## Lattice parameter a, minimum direct gap and density of crystals of space group Pnc2

The table lists the lattice parameter a, minimum direct gap and density of 6 crystals of space group Pnc2, calculated with PBEsol in the unnamed code. Unlike the other columns, the mean atomic mass follows directly from the formula.

\begin{tabular}{lrrrr}
\hline
crystal & a (Å) & minimum direct gap (eV) & mean atomic mass (u) & density (g/cm³) \\
\hline
ZrTiO4 & 5.0029 & 3.2 & 34 & 5.01 \\
NbAlO4 & 4.8216 & 3.3 & 31 & 5.06 \\
ScTaO4 & 5.1245 & 3.6 & 48 & 6.95 \\
LuTaO4 & 5.2194 & 3.7 & 70 & 9.42 \\
TaAlO4 & 4.8395 & 3.9 & 45 & 7.45 \\
ZrHfO4 & 5.2021 & 4.5 & 56 & 7.56 \\
\hline
\end{tabular}

Of all entries, LuTaO4 has the largest lattice parameter a, at 5.2194 Å, and NbAlO4 the smallest, at 4.8216 Å. Looking across the table, lattice parameter a and mean atomic mass mostly move together, a larger lattice parameter a usually meaning a higher mean atomic mass. ZrTiO4 runs against this trend: its lattice parameter a is larger than that of TaAlO4 (5.0029 Å against 4.8395 Å), yet its mean atomic mass, at 34 u, is lower than the 45 u of TaAlO4.